This table gives the c/a ratios of 8 crystals that contain tin as calculated with PBEsol in the unnamed plane-wave code. The column of mean atomic mass comes from the formula, not from the calculations. The calculations describe each crystal as given, but they do not tell whether all of them can be made. Some of them exist only on paper.

| crystal | c/a | mean atomic mass (u) |
|---|---|---|
| Li2NiSnO4 (I-42m) | 1.845 | 32 |
| SnO2 (rutile) | 0.673 | 50 |
| CaSnS3 (R-3) | 2.766 | 51 |
| SnS2 (rutile) | 0.624 | 61 |
| SnO (P4/nmm) | 1.209 | 67 |
| SrGaSnH (P3m1) | 1.135 | 69 |
| Sn2Rh3S2 (R-3m) | 2.358 | 87 |
| K2SnHgSe4 (I-42m) | 0.870 | 89 |

In the c/a ratio column, the top value is found for CaSnS3 and the bottom value for SnS2, 2.766 and 0.624 respectively. Between the mean atomic mass and the c/a ratio, no consistent trend can be seen here.

SnO2 and CaSnS3 have nearly the same mean atomic mass, 50 u and 51 u, but clearly different c/a ratio: 0.673 against 2.766. Averaged over the 3 crystals that contain sulfur, the c/a ratio is 1.916, and over the remaining ones it is 1.146.